Below are formation energy, mean nearest-neighbour distance and band gap of 13 crystals of space group Cm. The values come from LDA calculations run in GPAW. Unlike the other columns, mean atomic mass is fixed by the formula.

```
crystal      mean atomic mass (u)  formation energy (eV/atom)  mean nearest-neighbour distance (Å)  band gap (eV)
Li3Al2GaO6                     20                     -2.4927                                1.782           1.44
ZnInCuSe3                      80                     -0.4842                                2.400           0.00
TaWMoAsP2                     100                     -0.5994                                2.465           0.00
Al3Ga2As2P3                    46                     -0.4708                                2.369           1.21
GeSnTe2                       112                     -0.1774                                2.902           0.20
TaNbP2                         84                     -1.0894                                2.500           0.00
Mg6BiAs3                       58                     -0.5179                                2.649           0.49
Si7Ge8C                        49                      0.1276                                2.265           0.00
Zn4Se3S                        66                     -0.7191                                2.350           1.44
Sc2TiSiO7                      25                     -3.5526                                1.767           4.18
SiGe6C3                        50                      0.4461                                2.047           0.00
ZnAlCuSe3                      65                     -0.6251                                2.364           0.64
AlIn5Sb5P                     103                     -0.1011                                2.653           0.00
```

The largest mean nearest-neighbour distance in the table belongs to GeSnTe2 (2.902 Å), the smallest to Sc2TiSiO7 (1.767 Å). Mean nearest-neighbour distance and mean atomic mass tend to rise together: where mean nearest-neighbour distance is larger, mean atomic mass is usually higher. Mg6BiAs3 and ZnInCuSe3 go against this tendency. Mg6BiAs3 has the larger mean nearest-neighbour distance (2.649 Å against 2.400 Å), yet its mean atomic mass is lower: 58 u against 80 u. Mg6BiAs3 (2.649 Å) and AlIn5Sb5P (2.653 Å) are close in mean nearest-neighbour distance, yet their mean atomic mass is 58 u and 103 u.